### The density, volume per atom and formation energy of crystals of four elements

For 10 crystals of four elements we have calculated the density, volume per atom and formation energy with PBE, using the unnamed code, and the results are collected in the following table.

```
crystal     structure  density (g/cm³)  volume per atom (Å³)  formation energy (eV/atom)
Ga2InAsP2        P4mm            5.390                20.083                       -0.01
Cd3Ge3Te5S       Pmmm            6.380                26.574                       -0.19
Ga4SbAs2P        Pmm2            4.941                24.427                       -0.29
NiPtIr2Si4         Pm           10.901                14.291                       -0.66
Tl2CuPb2O6     I4/mmm            9.547                15.538                       -0.71
Al3Ga2BN6          Cm            4.279                10.195                       -0.86
MnFeC2O6          R-3            3.734                10.264                       -1.31
ScPb2BiO6        Amm2            8.364                15.175                       -1.55
Ba2NaOsO6       Fm-3m            6.643                14.594                       -2.01
Li2TiCoO4          P1            4.235                 9.052                       -2.09
```

The volume per atom is largest for Cd3Ge3Te5S, where it reaches 26.574 Å³, and smallest for Li2TiCoO4, where it comes to 9.052 Å³. We can see a general tendency here: where the volume per atom is larger, the formation energy is mostly higher as well. Looking closely, Ba2NaOsO6 and Al3Ga2BN6 do not fit the pattern. The volume per atom is 14.594 Å³ for Ba2NaOsO6 and 10.195 Å³ for Al3Ga2BN6, while the formation energy is -2.01 eV/atom for Ba2NaOsO6 and -0.86 eV/atom for Al3Ga2BN6, so the formation energy of Ba2NaOsO6 is lower. Averaging over the 5 crystals that contain oxygen, we obtain a volume per atom of 12.925 Å³, whereas the rest of the table gives 19.114 Å³.

Calculations with PBE usually give slightly too large volumes and hence slightly too low densities. Whether all of these crystals can be made is not something calculations of this kind reveal, and some exist only on paper.